## Computed gap between filled and empty levels, outward shift of the neighbours and defect formation energy for a set of oxygen vacancies in crystals that contain oxygen

What follows is a table of gap between filled and empty levels, outward shift of the neighbours and defect formation energy for 13 oxygen vacancies in crystals that contain oxygen, computed with VASP 6.6.1 at the PBEsol level.

| crystal | crystal structure | defect | gap between filled and empty levels (eV) | mean outward shift of neighbours (Å) | defect formation energy (eV) |
|---|---|---|---|---|---|
| Ta2O5 | C2/c | O vacancy (site 2 of 3), cell of 27 atoms | 0.00 | 0.044 | 2.34 |
| TiSiO4 | C2/m | O vacancy (next to 3 Si), cell of 35 atoms | 0.00 | 0.226 | 3.83 |
| CsYO2 | P6_3/mmc | O vacancy, cell of 31 atoms | 0.00 | 0.077 | 6.58 |
| Sc4S3O3 | R32 | O vacancy, cell of 29 atoms | 0.19 | 0.200 | 6.22 |
| LiScO2 | I4_1/amd | O vacancy, cell of 31 atoms | 0.67 | 0.041 | 6.86 |
| Mg4HfTiO8 | P222_1 | O vacancy (site 1 of 4), cell of 27 atoms | 0.83 | −0.008 | 6.59 |
| ZrHfSn2O8 | Pm | O vacancy (next to 2 Sn and 1 Zr), cell of 23 atoms | 1.27 | −0.037 | 3.81 |
| Ba2ZnO3 | C2/c | O vacancy (site 3 of 4), cell of 23 atoms | 1.44 | −0.255 | 4.17 |
| Zn2AlGa3O8 | R-3m | O vacancy (next to 3 Ga and 1 Zn), cell of 27 atoms | 1.45 | −0.109 | 4.94 |
| SiGe2SnO8 | Imm2 | O vacancy (site 3 of 4), cell of 35 atoms | 1.74 | −0.086 | 4.06 |
| HfSi2SnO8 | I-4m2 | O vacancy (3-fold site), cell of 35 atoms | 1.96 | −0.189 | 5.21 |
| Zn2Al3InO8 | Cm | O vacancy (site 5 of 8), cell of 27 atoms | 2.08 | −0.086 | 4.31 |
| ZnSiO3 | C2/m | O vacancy (next to 3 Si and 1 Zn), cell of 29 atoms | 2.48 | −0.112 | 5.70 |

The outward shift of the neighbours is largest for the O vacancy in TiSiO4, with 0.226 Å, and smallest for the O vacancy in Ba2ZnO3, with −0.255 Å. In general, the outward shift of the neighbours runs against the gap between filled and empty levels: where the gap between filled and empty levels is larger, the outward shift of the neighbours is usually smaller.

Set against the O vacancy in Ba2ZnO3, the O vacancy in Zn2Al3InO8 breaks the pattern: with 2.08 eV its gap between filled and empty levels is larger than the 1.44 eV of the O vacancy in Ba2ZnO3, but with −0.086 Å its outward shift of the neighbours is larger than the −0.255 Å of the O vacancy in Ba2ZnO3. The 4 crystals that contain zinc have a mean outward shift of the neighbours of −0.141 Å, compared with 0.030 Å for the rest. The defects considered here are neutral, with energies given for atoms exchanged with the pure elements.